# Effective electron mass and volume per atom for a set of crystals that contain germanium

I run r2SCAN calculations in the unnamed code for 11 crystals that contain germanium, and the table shows the resulting effective electron mass and volume per atom.

```
crystal              electron mass (mₑ)  volume per atom (Å³)
TiSiGeSnO8 (Imm2)                   1.6                 9.873
MgAg2GeSe2S2 (Fmm2)                 0.2                24.067
GaInGeO4 (R3m)                      0.3                13.237
YScSiGeO7 (P1)                      0.5                12.619
Mg2GeO4 (I-42d)                     0.4                12.090
Hf2NiPtGe2 (P-4m2)                  0.6                17.887
Cs4GeSnCl12 (R-3m)                  0.7                31.357
Ti2SiGeO8 (Immm)                    0.8                 9.482
ZrHfGe2O8 (C222)                    0.5                12.319
SrCaGe2O6 (P4/mmm)                  0.2                10.698
SiGe2SnO8 (Cmm2)                    0.3                 9.570
```

The crystals that contain tin (3 of them) have a mean effective electron mass of 0.9 mₑ, the others one of 0.4 mₑ. The volume per atom tells you little about the effective electron mass here. The two show no clear link in this table. Calculations of this kind cannot show that all of these crystals can be made. Some of them exist only on paper.